## Computed density, Debye temperature and Young's modulus for crystals that contain lithium

We ran SevenNet-0 in SevenNet on 13 crystals that contain lithium. What came out is the density, Debye temperature and Young's modulus you see in the table.

```
crystal	density (g/cm³)	elastic Debye temperature (K)	Young's modulus (GPa)
Na3Li4AgS4 (P-43m)	2.35	281	32.63
LiScO2 (Pnma)	2.90	542	104.87
Li2Ga2S3O (Pc)	3.07	333	54.17
LiSc2NbO6 (Pm)	3.35	389	71.16
K2Li8TaNbO10 (P1)	3.76	471	96.55
Li7HfO6 (R3)	3.84	507	105.86
Li3LaAsP (P3m1)	3.91	357	81.36
Li4Ag4SO3 (Imm2)	4.62	200	29.16
Ba2LiAlO4 (P4/mmm)	4.97	350	89.67
KLiNb2Se4 (P-3m1)	5.45	272	72.41
Li4TaNb2BiO12 (R3)	5.86	458	141.41
LiCo2Si (Heusler)	6.18	501	174.78
Na3LiTa4O12 (R32)	6.90	451	170.93
```

- Now compare the Young's modulus with the Debye temperature. A higher Young's modulus mostly comes with a higher Debye temperature.
- Here's an exception. The Young's modulus of Na3LiTa4O12, 170.93 GPa, is higher than the 104.87 GPa of LiScO2. Even so, the Debye temperature of Na3LiTa4O12 is lower: 451 K, where LiScO2 has 542 K.
- Average the Young's modulus over the 3 crystals that contain sulfur. You get 38.65 GPa. Over the rest, 110.90 GPa.